Table of maximum zone-centre phonon frequency without LO shift, minimum optical phonon frequency and mean nearest-neighbour distance for crystals of two elements

Using the unnamed code and rVV10, we calculated the maximum zone-centre phonon frequency without LO shift, minimum optical phonon frequency and mean nearest-neighbour distance of 16 crystals of two elements, and the table that follows lists them for each crystal.

| crystal | structure | max. phonon at Γ, no LO shift (cm⁻¹) | min. optical phonon at Γ (cm⁻¹) | mean nearest-neighbour distance (Å) |
|---|---|---|---|---|
| InSe | P-6m2 | 211.3 | 19 | 2.7012 |
| SiS2 | CdI2 type | 542.0 | 222 | 2.3362 |
| AsP3 | Cm | 428.4 | 108 | 2.2937 |
| WSe2 | P6_3mc | 290.5 | 10 | 2.5737 |
| SnS2 | P6_3mc | 329.8 | 28 | 2.6232 |
| ZrS3 | P2_1/m | 499.1 | 76 | 2.3680 |
| SiS2 | Ibam | 589.3 | 82 | 2.1557 |
| Sn2S3 | Pnma | 293.9 | 30 | 2.6083 |
| Ni3Ge | Cu3Au type | 278.0 | 157 | 2.5454 |
| TaO2 | CdI2 type | 561.3 | 305 | 2.0962 |
| CrCl3 | R-3 | 351.0 | 113 | 2.3653 |
| ReTe2 | Pa-3 | 163.9 | 64 | 2.7412 |
| WTe2 | R3m | 227.5 | 116 | 2.7683 |
| NiO2 | CdI2 type | 617.1 | 472 | 1.8957 |
| GaS | P6_3/mmc | 343.3 | 24 | 2.3723 |
| BiBr | C2/m | 140.8 | 24 | 2.9941 |

On the whole, the mean nearest-neighbour distance falls as the maximum zone-centre phonon frequency without LO shift rises: where the maximum zone-centre phonon frequency without LO shift is higher, the mean nearest-neighbour distance is usually smaller. You can see an exception in SnS2 and Ni3Ge: SnS2 has the higher maximum zone-centre phonon frequency without LO shift of the two, 329.8 cm⁻¹ compared with 278.0 cm⁻¹, and still its mean nearest-neighbour distance (2.6232 Å) is larger than that of Ni3Ge (2.5454 Å). The mean nearest-neighbour distance is largest for BiBr, at 2.9941 Å, and smallest for NiO2, at 1.8957 Å.